Listed below are 9 crystals of three elements with their minimum direct gap and effective electron mass. These are calculated values, obtained with PBEsol+D3 in SIESTA 5.4.2. The calculations used crystal structures that had previously been relaxed with PBE.

| crystal | structure | minimum direct gap (eV) | electron mass (mₑ) |
|---|---|---|---|
| MgCO3 | Pnma | 4.42 | 1.79 |
| Zn6SeS5 | P3m1 | 1.62 | 0.15 |
| Al5GaN6 | P31m | 3.69 | 0.30 |
| SrCO3 | Pnma | 4.52 | 0.59 |
| Ca6GaN5 | P6_3/mcm | 1.05 | 0.37 |
| AlGa3P4 | Amm2 | 1.56 | 0.27 |
| Sr6GaN5 | P6_3/mcm | 0.54 | 0.31 |
| CaCO3 | Pnma | 4.58 | 1.32 |
| Zn5Te2S3 | R3m | 0.35 | 0.11 |

The effective electron mass and the minimum direct gap tend to rise together: crystals with a larger effective electron mass mostly show a larger minimum direct gap. An exception can be seen in Sr6GaN5, whose effective electron mass (0.31 mₑ) is larger than that of Zn6SeS5 (0.15 mₑ), while its minimum direct gap (0.54 eV) is smaller than that of Zn6SeS5 (1.62 eV). Another exception is Ca6GaN5, whose effective electron mass of 0.37 mₑ is larger than that of Al5GaN6 (0.30 mₑ), while its minimum direct gap (1.05 eV) is nonetheless smaller than the value for Al5GaN6 (3.69 eV). The 3 crystals that contain oxygen have a mean effective electron mass of 1.23 mₑ, the others one of 0.25 mₑ.